## Crystals of space group R3m compared by volume per atom and density

For 12 crystals of space group R3m, volume per atom and density were calculated with SevenNet-0 in SevenNet and are tabulated below. Mean atomic masses derive from the chemical formulas, not from the calculations.

```
crystal      volume per atom (Å³)  density (g/cm³)  mean atomic mass (u)
Cd3HgTe4                   36.561             5.95                131.03
K2Na3CuSb2                 30.326             3.11                 56.78
GaAgSbCl                   29.029             4.79                 83.70
AlGa4As4P                  23.099             4.58                 63.65
Si2Sn2C                    20.836             4.87                 61.12
Al3In2P4N                  20.582             3.62                 44.85
Ba3LaTa3O12                14.391             7.81                 67.67
FeRuO3                     12.720             5.35                 40.98
Si6GeSnC6                  12.536             4.09                 30.85
Ca3AsPO8                   12.494             3.62                 27.24
LiAgO                      12.488             5.80                 43.60
Si6PbC7                    11.491             4.75                 32.84
```

Among these crystals, Cd3HgTe4 shows the largest volume per atom and Si6PbC7 the smallest, with 36.561 Å³ and 11.491 Å³. A higher mean atomic mass tends to go with a larger volume per atom. Ba3LaTa3O12 and K2Na3CuSb2 run against this trend. The mean atomic mass of Ba3LaTa3O12 is higher (67.67 u against 56.78 u), but its volume per atom is smaller (14.391 Å³ against 30.326 Å³). These calculations leave open whether all crystals can be made, and some are known only on paper.